A table of crystals of space group P4/mmm with their entropy at 298 K, Young's modulus and Debye temperature

We calculated the entropy at 298 K, Young's modulus and Debye temperature for 7 crystals of space group P4/mmm with PBEsol in Quantum ESPRESSO 7.5. The results are given in the table.

```json
[
  {"crystal": "ZrInN2", "entropy at 298 K (J/(K·mol of atoms))": 24, "Young's modulus (GPa)": 215.55, "elastic Debye temperature (K)": 465.11},
  {"crystal": "SrCaO2", "entropy at 298 K (J/(K·mol of atoms))": 25, "Young's modulus (GPa)": 166.18, "elastic Debye temperature (K)": 524.27},
  {"crystal": "ZnAlRh2", "entropy at 298 K (J/(K·mol of atoms))": 28, "Young's modulus (GPa)": 268.70, "elastic Debye temperature (K)": 468.39},
  {"crystal": "Sc2SbP", "entropy at 298 K (J/(K·mol of atoms))": 31, "Young's modulus (GPa)": 121.31, "elastic Debye temperature (K)": 380.94},
  {"crystal": "Y2SbP", "entropy at 298 K (J/(K·mol of atoms))": 34, "Young's modulus (GPa)": 117.27, "elastic Debye temperature (K)": 332.02},
  {"crystal": "Sr2CaSbN", "entropy at 298 K (J/(K·mol of atoms))": 36, "Young's modulus (GPa)": 103.56, "elastic Debye temperature (K)": 345.29},
  {"crystal": "K2IBr", "entropy at 298 K (J/(K·mol of atoms))": 52, "Young's modulus (GPa)": 18.11, "elastic Debye temperature (K)": 149.26}
]
```

Of all entries, SrCaO2 had the highest Debye temperature (524.27 K) and K2IBr the lowest Debye temperature (149.26 K). The table showed a tendency for the entropy at 298 K to be lower in crystals whose Debye temperature was higher. One exception was SrCaO2. Its Debye temperature of 524.27 K was higher than the 465.11 K of ZrInN2, but its entropy at 298 K of 25 J/(K·mol of atoms) was higher than the 24 J/(K·mol of atoms) of ZrInN2.